The data cover 8 crystals of space group P-4m2 that contain arsenic. Their band gaps were computed in Quantum ESPRESSO at the PBE level. The crystal structures had been relaxed with PBEsol before these calculations. No calculation was needed for the mean atomic mass. The formula determines it.

```
crystal      mean atomic mass (u)  band gap (eV)
GaInAs2                        84           0.00
In2SbAs                       107           0.00
Ga2AsP                         61           1.12
Ga3InAs4                       78           0.15
Al2Ga2Sb3As                    79           0.51
AlInAs2                        73           0.72
Al2SbAs                        63           0.71
In6SbAs2P3                     88           0.00
```

In most cases, the crystal with the higher mean atomic mass has the smaller band gap. Some pairs break this pattern. Al2Ga2Sb3As and Ga3InAs4 form an exception. The mean atomic mass of Al2Ga2Sb3As is 79 u, against 78 u for Ga3InAs4. The band gap of Al2Ga2Sb3As is 0.51 eV, which is larger than the 0.15 eV of Ga3InAs4. Split the table by whether the crystals contain indium. The 5 that do have a mean band gap of 0.17 eV. The others average 0.78 eV. Measured band gaps are usually larger than those calculated with PBE.